### Summary of computed work function and density of states near the Fermi level for films with (111) faces

The following table contains the calculated work function and density of states near the Fermi level for 8 films with (111) faces. All values were obtained with WC in GPAW. All crystal structures had been relaxed with PBEsol before these calculations.

| crystal | crystal structure | film | work function (eV) | DOS within 0.2 eV of the Fermi level (states/eV per atom) |
|---|---|---|---|---|
| Pd(111) | fcc | 9.0 Å | 5.384 | 2.2 |
| Pt(111) | – | 14 Å, Pt at the surface | 5.811 | 1.9 |
| TaCo3(111) | Cu3Au type | 6.2 Å | 5.064 | 1.7 |
| Fe3Pt(111) | Cu3Au type | 8.5 Å | 4.945 | 1.3 |
| AuPt2(111) | – | 14 Å, Au at the surface | 5.435 | 1.2 |
| Co(111) | fcc | 10.0 Å | 4.071 | 1.2 |
| In2Pt3Sn4(111) | – | 11 Å, In at the surface | 4.221 | 0.4 |
| Al3Rh(111) | Cu3Au type | 4.4 Å | 4.726 | 0.4 |

For Pd(111) and AuPt2(111), the work function was almost equal, 5.384 eV versus 5.435 eV, while the density of states near the Fermi level was 2.2 states/eV per atom for Pd(111) and 1.2 states/eV per atom for AuPt2(111). When the crystals were compared pairwise, the one with the larger work function usually also had the higher density of states near the Fermi level. Compared with TaCo3(111), AuPt2(111) had a larger work function (5.435 eV against 5.064 eV) but a lower density of states near the Fermi level (1.2 states/eV per atom against 1.7 states/eV per atom), contrary to the trend. A further exception was found for Al3Rh(111) and Co(111). Although the work function of Al3Rh(111) was larger (4.726 eV vs. 4.071 eV), its density of states near the Fermi level of 0.4 states/eV per atom was lower than the 1.2 states/eV per atom of Co(111).